## A table of mean nearest-neighbour distance, surface energy and density of states near the Fermi level for films with (111) faces

For 9 films with (111) faces we list here the mean nearest-neighbour distance, surface energy and density of states near the Fermi level, which were obtained from calculations with PBEsol, carried out in GPAW.

| crystal | crystal structure | film | mean nearest-neighbour distance (Å) | surface energy (J/m²) | DOS within 0.2 eV of the Fermi level (states/eV per atom) |
|---|---|---|---|---|---|
| Sn(111) | fcc | 10.9 Å | 3.2782 | 0.393 | 0.550 |
| Au(111) | fcc | 14.2 Å | 2.8991 | 0.993 | 0.295 |
| Al(111) | fcc | 11.6 Å | 2.8418 | 0.982 | 0.428 |
| Nb(111) | bcc | 12.3 Å | 2.7015 | 2.609 | 1.117 |
| Al3Cu(111) | Cu3Au type | 9.0 Å | 2.6741 | 0.892 | 0.380 |
| Al3Co(111) | Cu3Au type | 6.5 Å | 2.5822 | 1.046 | 0.660 |
| Cu(111) | fcc | 12.4 Å | 2.5219 | 1.591 | 0.313 |
| NbCo3(111) | Cu3Au type | 8.3 Å | 2.4721 | 3.005 | 1.610 |
| Fe(111) | bcc | 7.2 Å | 2.3504 | 3.223 | 1.284 |

Of the crystals listed, Fe(111) has the highest surface energy, 3.223 J/m², and Sn(111) the lowest, at 0.393 J/m². The mean nearest-neighbour distance and the surface energy tend to run in opposite directions: where the mean nearest-neighbour distance is larger, the surface energy is mostly lower. A departure from this tendency is seen for Au(111) and Al3Cu(111). Of the two, Au(111) has the larger mean nearest-neighbour distance, 2.8991 Å compared with 2.6741 Å, whereas its surface energy, 0.993 J/m², is higher than the 0.892 J/m² of Al3Cu(111). A similar mean nearest-neighbour distance does not imply a similar surface energy, as Nb(111) and Al3Cu(111) show: their mean nearest-neighbour distances of 2.7015 Å and 2.6741 Å nearly coincide, while their surface energies are 2.609 J/m² and 0.892 J/m². Among the 3 crystals that contain aluminium, the surface energy is 0.973 J/m² on average, while the remaining crystals give a mean of 1.969 J/m².